Each row gives one of 12 point defects in crystals that contain cadmium. The columns hold the maximum gap near the Fermi level, change in volume per atom and distance to the site's neighbours, as calculated with PBEsol in GPAW.

```
crystal     crystal structure                                                             defect  max. gap near the Fermi level (eV)  change in volume (%)  mean distance to neighbours (Å)
CsCdF3       cubic perovskite                                         Ag-doped, cell of 35 atoms                                2.36                -0.294                           2.2417
CdS                      Imm2  In-doped, −1% biaxial strain in the (110) plane, cell of 32 atoms                                0.88                 0.800                           2.5092
CdHgPI                   Pmm2                                                             25% Al                                0.81                -1.417                           2.3641
CdSe                 wurtzite                                                             25% Be                                0.81               -10.136                           2.3890
Zn2CdHgS4                P3m1                 6.25% As, +2.4% biaxial strain in the (0001) plane                                0.63                 0.627                           2.4666
ZnCd2Te3                 P3m1                                         Hg-doped, cell of 24 atoms                                0.56                 0.214                           2.7940
MgCdTeS                   R3m                                         Cu-doped, cell of 28 atoms                                0.56                -2.900                           2.4102
ZnCd3Se4                 P3m1                                                           8.33% Al                                0.55                -0.189                           2.4430
ZnCd5Se6                   R3                                         In-doped, cell of 24 atoms                                0.40                 1.284                           2.7177
CdTe                 wurtzite                   25% Mn, +1.6% biaxial strain in the (0001) plane                                0.35                -2.087                           2.7448
CdCu2SnTe4              I-42m                                         Ag-doped, cell of 32 atoms                                0.32                 1.304                           2.7103
CdHg2Te3                   C2                                                           8.33% Bi                                0.28                 0.067                           2.7989
```

A larger maximum gap near the Fermi level usually goes with a smaller distance to the site's neighbours here. This is a tendency, not a strict rule. In-doped CdS has a larger maximum gap near the Fermi level than Cu-doped MgCdTeS, at 0.88 eV against 0.56 eV. Yet its distance to the site's neighbours is larger, at 2.5092 Å against 2.4102 Å.

Likewise, Hg-doped ZnCd2Te3 has a larger maximum gap near the Fermi level than Ag-doped CdCu2SnTe4, at 0.56 eV compared with 0.32 eV. Its distance to the site's neighbours of 2.7940 Å is nevertheless larger than the 2.7103 Å of Ag-doped CdCu2SnTe4. The maximum gap near the Fermi level ranges from 0.28 eV for CdHg2Te3 with 8.33% Bi to 2.36 eV for Ag-doped CsCdF3. Split the table into the 5 crystals that contain tellurium and the rest. The mean maximum gap near the Fermi level is 0.41 eV for the first group and 0.92 eV for the second.